### Table of volume per atom and formation energy for crystals of space group P-6m2 that contain selenium

Listed here are 10 crystals of space group P-6m2 that contain selenium with their volume per atom and formation energy. The values were calculated with LDA, using the unnamed code.

<table>
<tr><th>crystal</th><th>volume per atom (Å³)</th><th>formation energy (eV/atom)</th></tr>
<tr><td>NbMoSe2S2</td><td>18.8</td><td>−0.970</td></tr>
<tr><td>TiNbW2Se4S4</td><td>18.6</td><td>−0.953</td></tr>
<tr><td>TaNbW2Se4S4</td><td>18.9</td><td>−0.928</td></tr>
<tr><td>NbW2MoSe4S4</td><td>18.5</td><td>−0.882</td></tr>
<tr><td>TaMoSe4</td><td>20.1</td><td>−0.773</td></tr>
<tr><td>WMoSe4</td><td>19.5</td><td>−0.670</td></tr>
<tr><td>TaMo2SnSe6S2</td><td>20.1</td><td>−0.599</td></tr>
<tr><td>TaMo2SnSe8</td><td>20.8</td><td>−0.529</td></tr>
<tr><td>ReMoSe4</td><td>19.0</td><td>−0.426</td></tr>
<tr><td>PtMoSe4</td><td>19.7</td><td>−0.303</td></tr>
</table>

As a rule, though not without exceptions, the crystals whose volume per atom is larger also have the higher formation energy. The tendency does not hold for TaMoSe4 and ReMoSe4. With a volume per atom of 20.1 Å³, TaMoSe4 exceeds ReMoSe4 (19.0 Å³), while its formation energy of −0.773 eV/atom is lower than the −0.426 eV/atom of ReMoSe4. At one end of the range stands TaMo2SnSe8, with a volume per atom of 20.8 Å³. At the other stands NbW2MoSe4S4, with 18.5 Å³. Splitting the table gives a mean volume per atom of 18.7 Å³ for the 4 crystals that contain niobium and of 19.9 Å³ for all others.